# Minimum direct gaps for a set of crystals that contain silicon

This section reports minimum direct gaps of 18 crystals that contain silicon, computed with G0W0@LDA in ABINIT. Geometry relaxation had been carried out with PBE and was not repeated here. The column of mean atomic mass is included for reference and is determined by composition alone.

| crystal | mean atomic mass (u) | minimum direct gap (eV) |
|---|---|---|
| SiGe (P-6m2) | 50 | 0.77 |
| HfSiO4 (Cmmm) | 45 | 3.98 |
| SiC (zinc blende) | 20 | 5.68 |
| SiC (wurtzite) | 20 | 4.97 |
| SiPbC2 (P-4m2) | 65 | 1.50 |
| SiGe (zinc blende) | 50 | 1.87 |
| SiGeO4 (Cmmm) | 27 | 5.00 |
| MgSiN2 (P3m1) | 20 | 2.88 |
| SrGaSiH (P3m1) | 47 | 1.54 |
| Si3Sn (P-4m2) | 51 | 0.82 |
| TiSiC2 (P-4m2) | 25 | 0.98 |
| Sr3SiSe (P3m1) | 74 | 1.21 |
| TiSiO4 (F-43m) | 23 | 7.37 |
| SiGe2 (P3m1) | 58 | 0.89 |
| GeSiC2 (P-4m2) | 31 | 2.67 |
| Si5Ge (P3m1) | 36 | 1.81 |
| SnSiO4 (Cmmm) | 35 | 3.84 |
| SiC2 (P3m1) | 17 | 3.93 |

Crystals with a larger minimum direct gap tend to have a lower mean atomic mass, though not in every case. The tendency does not hold for HfSiO4 compared with TiSiC2. With a larger minimum direct gap (3.98 eV, against 0.98 eV for TiSiC2), HfSiO4 has a higher mean atomic mass, 45 u against 25 u. The minimum direct gap of HfSiO4 (3.98 eV) is close to that of SiC2 (3.93 eV), while their mean atomic masses differ markedly: 45 u against 17 u.